Computed minimum direct gaps of crystals of four elements

Listed here are 7 crystals of four elements with their minimum direct gaps. These are calculated values, obtained with PBEsol in VASP 6.6.1, not measurements. The crystal structures were relaxed beforehand with r2SCAN, a different method from the one used for the values here. The mean atomic mass is given from the formula of each crystal. No calculation of the structure enters it.

| crystal | minimum direct gap (eV) | mean atomic mass (u) |
|---|---|---|
| SrLuCuS3 (Cmcm) | 1.41 | 70.39 |
| KLaHf2O6 (Pmm2) | 3.70 | 63.10 |
| CsCSN (Pnma) | 4.32 | 47.75 |
| KLaZr2O6 (Pmm2) | 3.40 | 45.64 |
| Na2LiRh3O6 (C2/m) | 1.31 | 38.14 |
| KLaTi2O6 (Pmm2) | 2.16 | 36.97 |
| ScAlGa4N6 (Cm) | 2.36 | 36.24 |

Knowing the minimum direct gap of a crystal here tells one little about its mean atomic mass.